# Crystals of space group Pm-3m, elastic constant C11, volume per atom, density and elastic constant C12

For each of 11 crystals of space group Pm-3m, the elastic constant C11, volume per atom, density and elastic constant C12 were calculated with r2SCAN, using VASP 6.6.1, and are entered in the table.

```
crystal  C11 (GPa)  volume per atom (Å³)  density (g/cm³)  C12 (GPa)
TaMo3C4      684.6                 10.57            10.15      177.2
Sc3InN4      370.5                 11.80             5.38      123.3
Hf3InN4      482.5                 11.92            12.30      121.1
HfCr3N4      556.5                  9.89             8.19      109.7
Sc3InC       225.4                 18.84             4.61       42.5
As           210.4                 19.82             6.28       31.5
Sr3SnO        98.0                 27.36             4.83       24.3
CdSn3S4      143.6                 23.30             5.32       23.8
Ba3GeO        83.5                 30.97             5.37       21.6
In            86.0                 28.14             6.75       15.8
K3SeF         59.4                 26.46             2.70        9.8
```

Range of volume per atom: from 9.89 Å³ for HfCr3N4 up to 30.97 Å³ for Ba3GeO. There is a general tendency here for a larger volume per atom to go with a lower elastic constant C11. Compare In with K3SeF: In has the larger volume per atom (28.14 Å³ against 26.46 Å³) but the higher elastic constant C11 (86.0 GPa against 59.4 GPa).